Gathered in the table are 11 films with (010) faces, together with their band gap, electron affinity and ionisation energy as calculated with VASP using HSE06. Structural relaxation preceded the calculations and was performed with r2SCAN.

```
crystal           crystal structure              film  band gap (eV)  electron affinity (eV)  ionisation energy (eV)
ZrGeO4(010)                  P2_1/c             9.3 Å          4.636                    4.08                    8.71
BaNiF4(010)                  Cmc2_1            21.6 Å          5.390                    2.77                    8.16
V2O5(010)                      Pmmn             5.8 Å          2.842                    4.80                    7.65
Na3In2CoO6(010)                C2/m            14.1 Å          2.895                    2.73                    5.63
Sc2Ge2Te4Se(010)                 Cm             5.8 Å          2.110                    3.39                    5.50
Ga3In2As5(010)                   Cm             6.2 Å          0.989                    4.39                    5.38
AgSbSe(010)                    Pnma             6.4 Å          1.377                    3.98                    5.35
ScAlN2(010)                  Pna2_1            13.7 Å          3.670                    1.65                    5.32
RuAs4(010)                   P2_1/c             7.6 Å          0.416                    4.64                    5.06
AlIn2SbP2(010)                 Imm2            10.7 Å          1.046                    3.95                    5.00
SiSn(010)                      Imm2  11.1 Å, H-capped          1.366                    3.59                    4.96
```

On the whole, the band gap and the ionisation energy rise together: where the band gap is larger, the ionisation energy is usually higher too. One departure from the trend concerns ScAlN2(010) and Sc2Ge2Te4Se(010). Although the band gap of ScAlN2(010) is larger, at 3.670 eV compared with 2.110 eV, its ionisation energy is lower, 5.32 eV against 5.50 eV. A further exception is found in SiSn(010) and Ga3In2As5(010): SiSn(010) has the larger band gap (1.366 eV against 0.989 eV), yet its ionisation energy of 4.96 eV is lower than the 5.38 eV of Ga3In2As5(010). RuAs4(010) has the smallest band gap in the table, 0.416 eV, whereas that of BaNiF4(010), 5.390 eV, is the largest.